### Band gaps for a set of crystals that contain tin

Collected here are the band gaps of 10 crystals that contain tin, as obtained from PBEsol calculations in CP2K. Before these calculations, all structures were relaxed with r2SCAN. The mean atomic mass follows from the chemical formula alone and is not a result of the calculations. It should be kept in mind that such calculations say nothing about whether every one of these crystals can be made. Some exist only on paper.

<table>
<tr><th>crystal</th><th>structure</th><th>mean atomic mass (u)</th><th>band gap (eV)</th></tr>
<tr><td>Si3Ge2SnN8</td><td>C2</td><td>32.9</td><td>2.3</td></tr>
<tr><td>WSnO5</td><td>Pm</td><td>54.6</td><td>1.7</td></tr>
<tr><td>NaSn2BiO6</td><td>P4/mmm</td><td>56.5</td><td>1.6</td></tr>
<tr><td>SrTi2SnO6</td><td>P4/mmm</td><td>39.8</td><td>1.4</td></tr>
<tr><td>Ba2Sn3PbO9</td><td>P4/mmm</td><td>65.5</td><td>0.8</td></tr>
<tr><td>AgSn</td><td>NiAs type</td><td>113.3</td><td>0.0</td></tr>
<tr><td>ScNi2Sn</td><td>Heusler</td><td>70.3</td><td>0.0</td></tr>
<tr><td>Cu3Au3Sn5Bi</td><td>P3m1</td><td>132.0</td><td>0.0</td></tr>
<tr><td>CdCu2SnO4</td><td>I4mm</td><td>52.8</td><td>0.0</td></tr>
<tr><td>AuSn2Sb2</td><td>C222</td><td>135.6</td><td>0.0</td></tr>
</table>

In most cases, a crystal with a larger band gap has a lower mean atomic mass. Ba2Sn3PbO9 and CdCu2SnO4 run against this tendency: the band gap of Ba2Sn3PbO9 is larger (0.8 eV against 0.0 eV), yet its mean atomic mass is higher (65.5 u against 52.8 u).